Table of surface energy, density of states near the Fermi level and work function for films with (110) faces

The table lists the surface energy, density of states near the Fermi level and work function of 11 films with (110) faces, all calculated with r2SCAN in GPAW.

```json
[
  {"crystal": "Cs2WCl6(110)", "crystal structure": "Fm-3m", "film": "10.7 Å", "surface energy (J/m²)": 0.13, "DOS within 0.2 eV of the Fermi level (states/eV per atom)": 1.57, "work function (eV)": 4.271},
  {"crystal": "NiPtRu2(110)", "crystal structure": "Pmmm", "film": "6.5 Å", "surface energy (J/m²)": 2.09, "DOS within 0.2 eV of the Fermi level (states/eV per atom)": 1.37, "work function (eV)": 5.141},
  {"crystal": "ScZn(110)", "crystal structure": "CsCl type", "film": "9.3 Å", "surface energy (J/m²)": 1.48, "DOS within 0.2 eV of the Fermi level (states/eV per atom)": 1.21, "work function (eV)": 3.883},
  {"crystal": "Ti2CuRu(110)", "crystal structure": "P4/mmm", "film": "4.3 Å", "surface energy (J/m²)": 2.00, "DOS within 0.2 eV of the Fermi level (states/eV per atom)": 0.90, "work function (eV)": 4.222},
  {"crystal": "Ta2W2Mo3(110)", "crystal structure": "C2/m", "film": "13.1 Å", "surface energy (J/m²)": 3.43, "DOS within 0.2 eV of the Fermi level (states/eV per atom)": 0.65, "work function (eV)": 4.485},
  {"crystal": "WMo(110)", "crystal structure": "CsCl type", "film": "17.8 Å", "surface energy (J/m²)": 3.27, "DOS within 0.2 eV of the Fermi level (states/eV per atom)": 0.59, "work function (eV)": 4.629},
  {"crystal": "LiRh2As(110)", "crystal structure": "Heusler", "film": "8.3 Å", "surface energy (J/m²)": 1.03, "DOS within 0.2 eV of the Fermi level (states/eV per atom)": 0.52, "work function (eV)": 4.027},
  {"crystal": "TiVCN(110)", "crystal structure": "P4/mmm", "film": "4.1 Å", "surface energy (J/m²)": 1.52, "DOS within 0.2 eV of the Fermi level (states/eV per atom)": 0.51, "work function (eV)": 3.185},
  {"crystal": "AuSn(110)", "crystal structure": "CsCl type", "film": "9.9 Å", "surface energy (J/m²)": 0.39, "DOS within 0.2 eV of the Fermi level (states/eV per atom)": 0.43, "work function (eV)": 4.353},
  {"crystal": "FeSi(110)", "crystal structure": "CsCl type", "film": "9.7 Å", "surface energy (J/m²)": 1.86, "DOS within 0.2 eV of the Fermi level (states/eV per atom)": 0.37, "work function (eV)": 4.971},
  {"crystal": "TaC(110)", "crystal structure": "zinc blende", "film": "10.2 Å", "surface energy (J/m²)": 2.40, "DOS within 0.2 eV of the Fermi level (states/eV per atom)": 0.35, "work function (eV)": 3.994}
]
```

Of all entries, Cs2WCl6(110) shows the highest density of states near the Fermi level and TaC(110) the lowest density of states near the Fermi level. Knowing the work function of a crystal here says little about its density of states near the Fermi level. The work function hardly separates Cs2WCl6(110) from Ti2CuRu(110) (4.271 eV against 4.222 eV). Their densities of states near the Fermi level, 1.57 states/eV per atom and 0.90 states/eV per atom, differ clearly.